The table that follows gathers 9 crystals that contain oxygen together with their maximum zone-centre phonon frequency without LO shift, isotopically pure lattice thermal conductivity at 300 K and volume per atom. The values are not measured but calculated, with PET-OMat-S+D3(BJ) as implemented in UPET.

```json
[
  {"crystal": "SiO2", "structure": "rutile", "max. phonon at Γ, no LO shift (cm⁻¹)": 922.48, "lattice thermal conductivity at 300 K, single isotopes (W/(m K))": 82, "volume per atom (Å³)": 7.90},
  {"crystal": "GeO2", "structure": "rutile", "max. phonon at Γ, no LO shift (cm⁻¹)": 804.07, "lattice thermal conductivity at 300 K, single isotopes (W/(m K))": 40, "volume per atom (Å³)": 9.59},
  {"crystal": "SnO2", "structure": "rutile", "max. phonon at Γ, no LO shift (cm⁻¹)": 724.42, "lattice thermal conductivity at 300 K, single isotopes (W/(m K))": 40, "volume per atom (Å³)": 12.42},
  {"crystal": "NbAlO4", "structure": "I-4m2", "max. phonon at Γ, no LO shift (cm⁻¹)": 701.21, "lattice thermal conductivity at 300 K, single isotopes (W/(m K))": 12, "volume per atom (Å³)": 11.70},
  {"crystal": "GaCuO2", "structure": "R-3m", "max. phonon at Γ, no LO shift (cm⁻¹)": 695.32, "lattice thermal conductivity at 300 K, single isotopes (W/(m K))": 23, "volume per atom (Å³)": 11.11},
  {"crystal": "NbGaO4", "structure": "I-4m2", "max. phonon at Γ, no LO shift (cm⁻¹)": 662.59, "lattice thermal conductivity at 300 K, single isotopes (W/(m K))": 5, "volume per atom (Å³)": 12.56},
  {"crystal": "Mg4ZnO5", "structure": "I4/mmm", "max. phonon at Γ, no LO shift (cm⁻¹)": 635.25, "lattice thermal conductivity at 300 K, single isotopes (W/(m K))": 20, "volume per atom (Å³)": 9.47},
  {"crystal": "Zn3CdO4", "structure": "P-4m2", "max. phonon at Γ, no LO shift (cm⁻¹)": 516.34, "lattice thermal conductivity at 300 K, single isotopes (W/(m K))": 16, "volume per atom (Å³)": 13.13},
  {"crystal": "Sr6GeO8", "structure": "Fm-3m", "max. phonon at Γ, no LO shift (cm⁻¹)": 472.45, "lattice thermal conductivity at 300 K, single isotopes (W/(m K))": 4, "volume per atom (Å³)": 16.86}
]
```

There is a tendency, though not a strict one, for the isotopically pure lattice thermal conductivity at 300 K to increase with the maximum zone-centre phonon frequency without LO shift. I note an exception in NbAlO4 and Mg4ZnO5. Although NbAlO4 has a higher maximum zone-centre phonon frequency without LO shift (701.21 cm⁻¹) than Mg4ZnO5 (635.25 cm⁻¹), its isotopically pure lattice thermal conductivity at 300 K of 12 W/(m K) is lower than the 20 W/(m K) found for Mg4ZnO5. The isotopically pure lattice thermal conductivity at 300 K ranges from 4 W/(m K) for Sr6GeO8 to 82 W/(m K) for SiO2.